I ran PBE calculations in VASP for 10 crystals of space group Imm2. The table gives their formation energy and minimum direct gap.

| crystal | formation energy (eV/atom) | minimum direct gap (eV) |
|---|---|---|
| Si2Sn | 0.1264 | 0.68 |
| Zn3Ge3P4Cl4 | -0.1812 | 0.28 |
| Ga2B3PN4 | -0.3592 | 0.99 |
| Al2Ga3As5 | -0.4003 | 0.72 |
| Cd2PbSe2S | -0.5270 | 1.72 |
| Al3AsP2 | -0.5791 | 1.60 |
| AlGa2N3 | -0.7705 | 2.28 |
| Al2SnPbO6 | -2.0359 | 1.63 |
| BaAl2SnO6 | -2.3600 | 0.98 |
| ZrHfTiO6 | -3.1872 | 1.72 |

Crystals with a larger minimum direct gap mostly have a lower formation energy. It is a tendency, not a strict rule. Against this, Cd2PbSe2S has a larger minimum direct gap than BaAl2SnO6 (1.72 eV against 0.98 eV). Its formation energy, -0.5270 eV/atom, is higher than that of BaAl2SnO6, -2.3600 eV/atom. The minimum direct gap hardly differs between Ga2B3PN4 and BaAl2SnO6 (0.99 eV and 0.98 eV). The formation energy does: -0.3592 eV/atom for Ga2B3PN4, -2.3600 eV/atom for BaAl2SnO6. The largest minimum direct gap belongs to AlGa2N3, with 2.28 eV. The smallest belongs to Zn3Ge3P4Cl4, with 0.28 eV.